### Electronic permittivity, density and static permittivity: crystals that contain arsenic

Each of the 7 crystals that contain arsenic in this table has its electronic permittivity, density and static permittivity given, calculated with r2SCAN in the unnamed plane-wave code.

| crystal | electronic relative permittivity | density (g/cm³) | static relative permittivity |
|---|---|---|---|
| Al4As3P (Amm2) | 7.98 | 3.4 | 10.0 |
| Al5GaAs3P3 (P3m1) | 8.14 | 3.3 | 10.2 |
| AlGa2AsP2 (C222_1) | 9.13 | 4.0 | 11.2 |
| Zn2Si2AsP3 (C2) | 9.84 | 3.8 | 11.6 |
| Ga4AsP3 (Cm) | 9.83 | 4.4 | 11.9 |
| SrCa2As2 (P-3m1) | 6.43 | 3.4 | 13.1 |
| ZrTiCo2As2 (P-4m2) | 17.47 | 7.3 | 27.8 |

The density ranges from 3.3 g/cm³ for Al5GaAs3P3 up to 7.3 g/cm³ for ZrTiCo2As2. Crystals with a higher electronic permittivity mostly have a higher density too. Compare Al5GaAs3P3 and SrCa2As2. The electronic permittivity of Al5GaAs3P3 is higher, 8.14 against 6.43, but its density is lower: 3.3 g/cm³ against 3.4 g/cm³.